### Single layers: maximum atomic spin moment and band gap

The maximum atomic spin moment and band gap of 7 single layers are collected here. Each value is the result of a calculation with revPBE in FLEUR MaX-R8.1. Relaxation of the structures was done earlier, using PBEsol.

| crystal | max. spin moment of an atom (μB) | band gap (eV) |
|---|---|---|
| MnBr2 | 4.5 | 1.531 |
| FeBr2 | 3.5 | 0.000 |
| CrBr3 | 2.8 | 1.698 |
| Cr2Br3Cl3 | 2.8 | 1.756 |
| CrCl3 | 2.7 | 1.936 |
| HfVSe2S2 | 1.1 | 0.000 |
| VSnSe4 | 0.9 | 0.000 |

Among these crystals, MnBr2 has the largest maximum atomic spin moment (4.5 μB) and VSnSe4 the smallest maximum atomic spin moment (0.9 μB). No clear trend links the maximum atomic spin moments to the band gaps in these data. The 4 crystals that contain bromine have a mean maximum atomic spin moment of 3.4 μB. For the others, the mean is 1.6 μB.